**Crystals that contain niobium and their density, formation energy, mean nearest-neighbour distance and density of states near the Fermi level**

The table lists 16 crystals that contain niobium together with their density, formation energy, mean nearest-neighbour distance and density of states near the Fermi level, as calculated with LDA in VASP.

```
crystal	density (g/cm³)	formation energy (eV/atom)	mean nearest-neighbour distance (Å)	DOS within 0.2 eV of the Fermi level (states/eV per atom)
Ta2NbC3 (P-3m1)	12.5	-0.66	2.2077	0.315
NbWMo2 (F-43m)	12.4	-0.08	2.7297	0.483
Hf2NbCN2 (P-3m1)	12.2	-1.59	2.2277	0.303
Ta3Nb2C5 (C2/m)	12.1	-0.66	2.2049	0.324
HfNb2WN4 (P2/m)	12.1	-1.33	2.1730	0.455
TaNbC2 (P-3m1)	10.7	-0.22	2.2518	0.473
NbMo7 (C2/m)	10.3	-0.05	2.7024	0.573
NbMo5 (Cmmm)	10.3	-0.07	2.6943	0.530
Nb6CN2 (P312)	8.3	-0.96	2.1537	0.339
Ta2NbSi6 (C222)	8.1	-0.59	2.5562	0.345
NbVGa6 (C2/m)	8.1	-0.30	2.5922	0.221
TaNbO4 (Cmmm)	8.0	-2.92	2.0094	0.485
SrTiNbPbO6 (I-4)	7.2	-3.01	2.0982	0.223
BaSrNb2O6 (Fm-3m)	6.5	-3.28	2.1778	0.239
Sr2LaNbO6 (P4/mmm)	5.4	-3.05	2.2234	0.187
NbAl6Co (C2/m)	4.5	-0.28	2.6075	0.436
```

NbMo7 comes out on top for density of states near the Fermi level with 0.573 states/eV per atom, while Sr2LaNbO6 sits at the bottom with 0.187 states/eV per atom. On the whole, the density of states near the Fermi level follows the formation energy upward, although some crystals may not fit the trend. A case that breaks the pattern is NbVGa6 next to TaNbO4. Its formation energy is higher, -0.30 eV/atom compared with -2.92 eV/atom, and still its density of states near the Fermi level is lower, 0.221 states/eV per atom compared with 0.485 states/eV per atom.